Here is a table of 12 copper interstitials in crystals that contain oxygen with their maximum gap near the Fermi level and defect formation energy, all calculated with PBE in VASP.

```
crystal    crystal structure                             defect  max. gap near the Fermi level (eV)  defect formation energy (eV)
Ba2ScTaO6               Amm2  Cu interstitial, cell of 31 atoms                                 1.8                           4.7
MgZnO2                  P3m1  Cu interstitial, cell of 37 atoms                                 1.3                           3.9
Zn2SiO4                I-42d  Cu interstitial, cell of 29 atoms                                 1.5                           3.9
LaTaO4                P2_1/c  Cu interstitial, cell of 25 atoms                                 2.3                           3.5
ScGaO3                    Cm  Cu interstitial, cell of 31 atoms                                 1.1                           3.3
ScZnInO4                 R3m  Cu interstitial, cell of 29 atoms                                 0.5                           3.1
ZrHf2TiO8               Pmm2  Cu interstitial, cell of 25 atoms                                 2.2                           3.0
ZrHfTi2O8                 P2  Cu interstitial, cell of 37 atoms                                 1.2                           2.5
Ca2Pt3O8                R-3m  Cu interstitial, cell of 27 atoms                                 0.7                           2.0
TaNbO5                  Pmm2  Cu interstitial, cell of 29 atoms                                 0.6                           1.8
ZnCdO2                 P-4m2  Cu interstitial, cell of 33 atoms                                 0.3                           1.7
Bi2SeO2               I4/mmm  Cu interstitial, cell of 26 atoms                                 0.5                           1.6
```

If you compare maximum gaps near the Fermi level and defect formation energies, the crystals with the larger maximum gaps near the Fermi level mostly also have the higher defect formation energies. The Cu interstitial in ZrHf2TiO8 goes against this. Its maximum gap near the Fermi level is larger than that of the Cu interstitial in MgZnO2 (2.2 eV against 1.3 eV), yet its defect formation energy is lower (3.0 eV against 3.9 eV). The highest defect formation energy in the table belongs to the Cu interstitial in Ba2ScTaO6 (4.7 eV), and the lowest to the Cu interstitial in Bi2SeO2 (1.6 eV).